For 7 crystals of space group R3m, the Debye temperature and lattice thermal conductivity at 300 K were calculated with PBEsol in VASP 6.6.1. The values are given below.

\begin{tabular}{lrr}
\hline
crystal & elastic Debye temperature (K) & lattice thermal conductivity at 300 K (W/(m K)) \\
\hline
Si3Sn & 406.58 & 44.06 \\
GaAl3As4 & 366.25 & 36.71 \\
Al3In2As2P3 & 355.01 & 17.86 \\
Al2GaIn2Sb5 & 230.65 & 10.65 \\
AlInO3 & 587.56 & 28.33 \\
Al5Sb3P2 & 339.56 & 19.95 \\
AlGa4Sb5 & 260.20 & 25.27 \\
\hline
\end{tabular}

A higher lattice thermal conductivity at 300 K tends to go with a higher Debye temperature, though not in every case. An exception is AlGa4Sb5: its lattice thermal conductivity at 300 K is higher than that of Al3In2As2P3 (25.27 W/(m K) against 17.86 W/(m K)), yet its Debye temperature is lower (260.20 K against 355.01 K). AlInO3 has the highest Debye temperature (587.56 K) and Al2GaIn2Sb5 the lowest Debye temperature (230.65 K).